## Surface energy, band gap and ionisation energy of films with (100) faces

SIESTA 5.4.2 was used to calculate surface energy, band gap and ionisation energy at the AM05 level for 9 films with (100) faces, and the table reports the values obtained.

```
crystal          crystal structure    film  surface energy (J/m²)  band gap (eV)  ionisation energy (eV)
BaIF(100)                   P4/nmm   9.2 Å                    0.3            4.3                     5.0
ZrHfO4(100)                   P2_1  10.1 Å                    1.8            3.3                     6.8
TiSnO4(100)                  I-4m2   5.8 Å                    0.6            2.1                     6.3
Cd2SeS(100)                 Pmn2_1   6.4 Å                    0.4            1.8                     5.6
Zn5TeSe2S2(100)              I-4m2   6.1 Å                    0.4            1.7                     5.1
NbCuO3(100)                   C2/m   7.6 Å                    0.5            1.5                     5.8
SrZnNF(100)                 P4/nmm   3.7 Å                    0.8            1.2                     3.0
GaIn4As4P(100)               I-4m2   8.4 Å                    0.5            1.0                     4.8
Cs5Sr2Sb3(100)              I4/mmm  11.7 Å                    0.3            0.4                     1.3
```

Of all entries, BaIF(100) has the largest band gap, 4.3 eV, and Cs5Sr2Sb3(100) the smallest, 0.4 eV. On the whole, band gap follows ionisation energy. Entries with a higher ionisation energy mostly show a larger band gap. The tendency does not hold for NbCuO3(100) compared with BaIF(100). Although the ionisation energy of NbCuO3(100) is higher (5.8 eV against 5.0 eV), its band gap, 1.5 eV, is smaller than the 4.3 eV of BaIF(100). The ionisation energy is almost equal for BaIF(100) (5.0 eV) and Zn5TeSe2S2(100) (5.1 eV). The band gap, however, differs clearly: 4.3 eV against 1.7 eV.